The table below collects the calculated mean nearest-neighbour distance and surface energy of 16 films that contain nickel, obtained with PET-OMat-S in UPET.

| crystal | crystal structure | film | mean nearest-neighbour distance (Å) | surface energy (J/m²) |
|---|---|---|---|---|
| InNi2Bi(100) | Pmn2_1 | 8.1 Å | 2.5604 | 0.8 |
| CoNiSi2Ge2(11-20) | R3m | 5.8 Å | 2.3602 | 1.2 |
| Al3Ni(010) | C2/m | 4.2 Å | 2.6020 | 1.2 |
| CaNi2Si2(100) | I4/mmm | 8.0 Å | 2.3967 | 1.3 |
| Al4NiRu(11-20) | R-3m | 8.1 Å | 2.4404 | 1.4 |
| NiPdSi2(010) | Pmc2_1 | 5.8 Å | 2.3456 | 1.5 |
| AlNi(110) | CsCl type | 4.0 Å | 2.4839 | 1.6 |
| Zr2Ni(101) | I4/mcm | 6.1 Å | 2.6045 | 1.6 |
| CoNiPt2Si2(11-20) | R3m | 5.7 Å | 2.2965 | 1.8 |
| CoNiSi2(100) | Pmn2_1 | 9.5 Å | 2.2526 | 1.9 |
| Ni3Cu4(100) | C2/m | 12.3 Å | 2.4632 | 1.9 |
| Fe2NiRu(110) | P4/mmm | 4.2 Å | 2.4245 | 2.1 |
| Fe2CoNi3(100) | C2 | 8.1 Å | 2.4450 | 2.1 |
| Ni3Si(311) | Cu3Au type | 4.2 Å | 2.2519 | 2.1 |
| NiMo(100) | P4/nmm | 11.0 Å | 2.4922 | 2.4 |
| NiW3(111) | Cu3Au type | 8.9 Å | 2.6971 | 2.7 |

Between Ni3Si(311) and NiW3(111) lies the full spread in mean nearest-neighbour distance, from 2.2519 Å to 2.6971 Å. No clear connection between the surface energy and the mean nearest-neighbour distance appears in these data.